Listed below are 12 point defects in crystals that contain aluminium together with their maximum gap near the Fermi level and maximum shift of a host atom. Each value comes from a calculation with r2SCAN in VASP.

| crystal | crystal structure | defect | max. gap near the Fermi level (eV) | max. shift of a host atom (Å) |
|---|---|---|---|---|
| Al2PN | R3m | Al interstitial, cell of 29 atoms | 0.366 | 0.7 |
| AlIn4As4P | Cm | Al-on-In antisite (site 4 of 4), cell of 30 atoms | 0.706 | 0.1 |
| Sc3AlGaN5 | I4mm | Ga vacancy, cell of 49 atoms | 0.745 | 0.3 |
| GaAlAs2 | Cm | Al vacancy (site 1 of 3), cell of 23 atoms | 1.049 | 0.1 |
| AlAs | zinc blende | As vacancy, cell of 31 atoms | 1.310 | 0.2 |
| AlInO3 | Cm | In vacancy (4-fold site), cell of 29 atoms | 1.518 | 0.3 |
| Al2GaAs3 | P3m1 | H interstitial, cell of 25 atoms | 1.540 | 0.4 |
| Al2GaN3 | P-3m1 | N vacancy (next to 3 Al and 3 Ga), cell of 23 atoms | 1.660 | 0.1 |
| NbAlO4 | I-4m2 | O interstitial, cell of 31 atoms | 1.991 | 0.2 |
| Sc2AlInO6 | R3 | O vacancy (site 2 of 2), cell of 39 atoms | 2.190 | 0.3 |
| AlBN2 | P3m1 | N vacancy (next to 1 B), cell of 35 atoms | 2.656 | 0.2 |
| Al3InO6 | R3 | Al interstitial, cell of 41 atoms | 3.208 | 0.5 |

There is no clear connection between the maximum shift of a host atom and the maximum gap near the Fermi level of these crystals. At the upper end of the maximum gap near the Fermi level values is the Al interstitial in Al3InO6, with 3.208 eV. At the lower end is the Al interstitial in Al2PN, with 0.366 eV.